### Computed distance to the site's neighbours and substitution energy across a set of lead-doped crystals that contain tellurium

This table reports the distance to the site's neighbours and substitution energy of 13 lead-doped crystals that contain tellurium, calculated with PBEsol using VASP 6.6.1.

```
crystal     crystal structure                                                               defect  mean distance to neighbours (Å)  substitution energy (eV)
La4InTe3               I4/mmm                                           Pb-doped, cell of 32 atoms                            3.219                      -0.6
Sb4Te3S3                   P1                                           Pb-doped, cell of 30 atoms                            3.055                      -0.3
GeSb2Te3Se                  –                                    Pb-doped, sheet, cell of 28 atoms                            3.137                      -0.1
AlCuTe2                  R-3m                                           Pb-doped, cell of 28 atoms                            3.019                      -0.1
GaInTe2                  R-3m                                           Pb-doped, cell of 28 atoms                            3.132                       0.2
InMo3Te3               P6_3/m                                           Pb-doped, cell of 28 atoms                            3.451                       0.5
KInTe2                 I4/mcm                                           Pb-doped, cell of 32 atoms                            3.001                       0.8
GaAgTe2                 I-42d                                           Pb-doped, cell of 32 atoms                            3.069                       1.2
AlInTe3                   R-3                                           Pb-doped, cell of 30 atoms                            3.056                       1.3
Sc2GeTe4                    –                                    Pb-doped, sheet, cell of 28 atoms                            3.157                       2.7
ZrTe                NiAs type                                           Pb-doped, cell of 36 atoms                            3.067                       2.9
KLiTe                  P4/nmm  Pb-doped, +1.5% biaxial strain in the (001) plane, cell of 24 atoms                            3.147                       3.1
ScCuTeS                  Pmm2                                           Pb-doped, cell of 32 atoms                            2.658                       4.2
```

Within this set, the substitution energy does not follow the distance to the site's neighbours in any obvious way. A similar distance to the site's neighbours does not guarantee a similar substitution energy: Pb-doped GaInTe2 and Pb-doped KLiTe have 3.132 Å and 3.147 Å, respectively, but 0.2 eV and 3.1 eV. Across the table, the substitution energy ranges from -0.6 eV for Pb-doped La4InTe3 to 4.2 eV for Pb-doped ScCuTeS.

In these calculations the defects carry no charge, and the energies are referenced to the pure elements, with which atoms are exchanged.